The values below are calculated with PBEsol+D3(BJ) in GPAW 26.7.0 and cover the density, band gap and formation energy of 8 crystals that contain beryllium.

| crystal | density (g/cm³) | band gap (eV) | formation energy (eV/atom) |
|---|---|---|---|
| BeHgS2 (R3m) | 6.1 | 0.8 | -0.5881 |
| Zn3BeS4 (P3m1) | 4.0 | 2.7 | -0.9166 |
| RbNaBeF4 (P6_3) | 2.9 | 6.3 | -3.0081 |
| Zn3BeSe4 (P3m1) | 5.3 | 1.8 | -0.6120 |
| Zn3BeTe4 (P3m1) | 5.8 | 1.7 | -0.2921 |
| BeCd3TeSe3 (P3m1) | 5.8 | 0.9 | -0.4273 |
| BeCdSeS (P3m1) | 4.9 | 1.0 | -0.6000 |
| CsRbNa2Be2F8 (P3) | 3.1 | 6.3 | -3.0139 |

Crystals with a higher formation energy tend to have a higher density as well, although the trend is not strict. Zn3BeTe4 departs from this trend: its formation energy is higher than that of BeHgS2 (-0.2921 eV/atom against -0.5881 eV/atom), yet its density is lower (5.8 g/cm³ against 6.1 g/cm³). Zn3BeTe4 has the highest formation energy in the table (-0.2921 eV/atom), and CsRbNa2Be2F8 has the lowest formation energy (-3.0139 eV/atom). Along Zn3BeS4 -0.9166 eV/atom, Zn3BeSe4 -0.6120 eV/atom, Zn3BeTe4 -0.2921 eV/atom, one element descends its group and the formation energy rises with each step. For the 3 crystals that contain selenium, we find a mean formation energy of -0.5464 eV/atom. The remaining crystals average -1.5638 eV/atom.